The table lists maximum atomic spin moment and formation energy for 9 crystals of space group Pmn2_1, calculated with PBE+U in VASP.

```
crystal     max. spin moment of an atom (μB)  formation energy (eV/atom)
Eu2Ni6PtP4                              6.67                      -0.720
K2Na3NiO4                               2.01                      -1.399
Na3Li2FeO4                              4.14                      -1.779
NaVCrO5                                 1.19                      -2.133
LiVCrO5                                 2.02                      -2.157
KVCrO5                                  2.06                      -2.184
BaV2FeO7                                4.14                      -2.427
BaMnCrO4                                3.85                      -2.488
Li4NiF7                                 2.36                      -2.772
```

At the top of the formation energy range is Eu2Ni6PtP4 with -0.720 eV/atom. At the bottom is Li4NiF7 with -2.772 eV/atom. Sorting by maximum atomic spin moment gives no recognisable pattern in formation energy. Mean formation energy: -1.630 eV/atom for the 3 crystals that contain nickel, -2.195 eV/atom for the rest. No monotonic trend in formation energy down the group: LiVCrO5 -2.157 eV/atom, NaVCrO5 -2.133 eV/atom, KVCrO5 -2.184 eV/atom.